This brief covers 7 crystals of space group Pm-3n. For each, it gives elastic constant C11, lattice parameter a and transverse speed of sound. The values come from PBE calculations run in the unnamed plane-wave code.

| crystal | C11 (GPa) | a (Å) | transverse speed of sound (km/s) |
|---|---|---|---|
| Hf3Ge | 222.4 | 5.4459 | 1.88 |
| Nb3Bi | 281.6 | 5.3726 | 2.51 |
| Nb3Sb | 312.6 | 5.2949 | 3.03 |
| Nb3Si | 317.6 | 5.1124 | 3.27 |
| Mo3Ge | 431.1 | 4.9571 | 3.47 |
| Mo3Si | 465.4 | 4.9064 | 3.82 |
| Cr3Si | 481.3 | 4.5127 | 4.84 |

Every crystal holds the same rank in elastic constant C11 as in transverse speed of sound. The transverse speed of sound spans from 1.88 km/s for Hf3Ge to 4.84 km/s for Cr3Si. Mean transverse speed of sound: 3.98 km/s for the 3 crystals that contain silicon, 2.72 km/s for all others.